### The density of states near the Fermi level and work function of films with (010) faces

With PBE in CP2K, the density of states near the Fermi level and work function were calculated for 12 films with (010) faces. The results are listed in the table. Relaxation of the structures was done beforehand, with PBEsol.

```
crystal        crystal structure    film  DOS within 0.2 eV of the Fermi level (states/eV per atom)  work function (eV)
ZrGe2(010)                  Cmcm  22.3 Å                                                       0.29               4.221
CdCuGe(010)                 Ima2   9.5 Å                                                       0.39               3.929
Ni2SiGe(010)              Pmc2_1  16.9 Å                                                       0.43               4.377
NiPtSi2(010)              Pmc2_1  11.6 Å                                                       0.49               4.811
Ba2Si3Ge(010)               Imm2   4.7 Å                                                       0.56               2.246
Ti2AlSi3(010)               Amm2   7.2 Å                                                       0.61               4.195
Ni2Si(010)                  Pnma   5.6 Å                                                       0.61               5.011
Al5CoNi(010)                  Cm   5.6 Å                                                       0.62               4.300
ZrRuP(010)                  Pnma   5.8 Å                                                       0.66               4.104
TiSi(010)                   Cmmm   8.2 Å                                                       0.84               3.615
ScCu(010)                   Cmcm  19.8 Å                                                       0.88               3.433
PtIr3(010)                  Pmmn   5.8 Å                                                       1.35               5.573
```

At the top of the range in density of states near the Fermi level stands PtIr3(010), with 1.35 states/eV per atom. At the bottom stands ZrGe2(010), with 0.29 states/eV per atom. In this table, no clear relation is seen between density of states near the Fermi level and work function. Of these crystals, 4 contain germanium. Their mean density of states near the Fermi level is 0.42 states/eV per atom. For the others, it is 0.76 states/eV per atom.